### Films with (110) faces compared by electron affinity, band gap, surface energy and ionisation energy

For 18 films with (110) faces, the electron affinity, band gap, surface energy and ionisation energy below were calculated with HSE06 in VASP 6.6.1.

```
crystal	crystal structure	film	electron affinity (eV)	band gap (eV)	surface energy (J/m²)	ionisation energy (eV)
SiN2(110)	Pa-3	4.7 Å	4.7	1.031	4.91	5.76
GaAlSb2(110)	I-42d	17.4 Å	3.8	1.175	0.58	5.02
GeSn4Te5(110)	I4	13.9 Å	3.5	1.183	0.19	4.64
Sr2ZnAsP(110)	Cmc2_1	16.3 Å	1.7	1.294	0.90	3.00
Mg3BN3(110)	P4/mmm	4.4 Å	2.8	2.027	0.77	4.79
MgHgTe2(110)	I-42d	6.8 Å	3.5	2.247	0.25	5.78
SnS2(110)	I-42d	8.1 Å	4.5	2.788	0.56	7.33
TaNO(110)	P2_1/c	7.0 Å	3.1	2.921	1.76	6.04
Mn2As2O7(110)	C2/m	15.7 Å	3.8	3.103	0.41	6.87
ZnBeTe2(110)	I-42d	4.1 Å	2.6	3.494	0.27	6.11
Ba2Sn3O8(110)	C2/m	17.1 Å	2.3	3.596	0.81	5.88
ZnMoO4(110)	P2/c	7.2 Å	5.0	4.089	0.46	9.06
Bi2SeO6(110)	Ccce	10.7 Å	3.3	4.113	0.12	7.45
HC2N3(110)	Cmc2_1	11.6 Å	3.0	4.491	0.39	7.46
MgSiO3(110)	Cmcm	10.3 Å	2.0	5.143	1.48	7.13
HfO2(110)	Pca2_1	10.9 Å	1.4	5.196	1.63	6.63
ZrO2(110)	P2_1/c	10.9 Å	1.5	5.319	1.35	6.86
SiO2(110)	rutile	8.9 Å	3.4	5.633	1.41	8.99
```

Where the band gap is larger, the ionisation energy is mostly higher as well. ZrO2(110) runs against this: its band gap is larger than that of ZnMoO4(110) (5.319 eV against 4.089 eV), but its ionisation energy is lower (6.86 eV against 9.06 eV). The ionisation energy is highest for ZnMoO4(110) (9.06 eV) and lowest for Sr2ZnAsP(110) (3.00 eV). Mean ionisation energy: 7.21 eV for the 9 crystals that contain oxygen, 5.54 eV for the rest.